Calculated defect formation energy and gap between filled and empty levels of oxygen vacancies in crystals that contain oxygen

Below are the defect formation energy and gap between filled and empty levels of 17 oxygen vacancies in crystals that contain oxygen. All values come from r2SCAN calculations run in the unnamed code.

```
crystal	crystal structure	defect	defect formation energy (eV)	gap between filled and empty levels (eV)
YAlO3	R32	O vacancy (next to 2 Al and 2 Y), cell of 39 atoms	6.968	1.5
Mg5Cd2O7	C2/m	O vacancy (site 3 of 4), cell of 41 atoms	5.773	2.1
Mg2Zn5O7	R3m	O vacancy (site 6 of 7), cell of 41 atoms	4.707	1.2
MgZnO2	P3m1	O vacancy (site 5 of 6), cell of 47 atoms	5.799	1.2
Ta2O5	Cm	O vacancy (site 11 of 11), cell of 41 atoms	0.602	1.6
MgZn7O8	Pm	O vacancy (site 4 of 8), cell of 31 atoms	4.247	1.6
Ga3InO6	Cm	O vacancy (site 2 of 6), cell of 29 atoms	4.461	2.6
YScSi2O7	C2	O vacancy (site 2 of 4), cell of 32 atoms	6.445	3.2
BaY2O4	spinel	O vacancy, cell of 27 atoms	6.661	1.1
ScInO3	R3c	O vacancy, cell of 39 atoms	4.969	2.4
In2O3	Ia-3	O vacancy, cell of 39 atoms	4.284	1.3
Mg4Zn3O7	C2/m	O vacancy (site 4 of 4), cell of 55 atoms	5.694	2.5
LuScTa2O8	C2	O vacancy (site 2 of 4), cell of 23 atoms	6.161	1.4
MgZnCdO3	P3m1	O vacancy (next to 3 Mg and 1 Zn), cell of 35 atoms	5.588	0.1
GeSnO4	P2/c	O vacancy (next to 2 Ge and 1 Sn), cell of 23 atoms	4.176	2.0
Ti2ZnCdO6	R3	O vacancy (3-fold site), cell of 39 atoms	5.153	1.6
SiGe2SnO8	C2/m	O vacancy (next to 2 Ge and 1 Sn), cell of 35 atoms	4.462	2.9
```

The O vacancy in YAlO3 has the highest defect formation energy, 6.968 eV, while the O vacancy in Ta2O5 has the lowest, 0.602 eV. The gap between filled and empty levels and the defect formation energy show no clear relation in this table. Averaged over the 3 crystals that contain yttrium, the defect formation energy is 6.691 eV. For the rest it is 4.720 eV.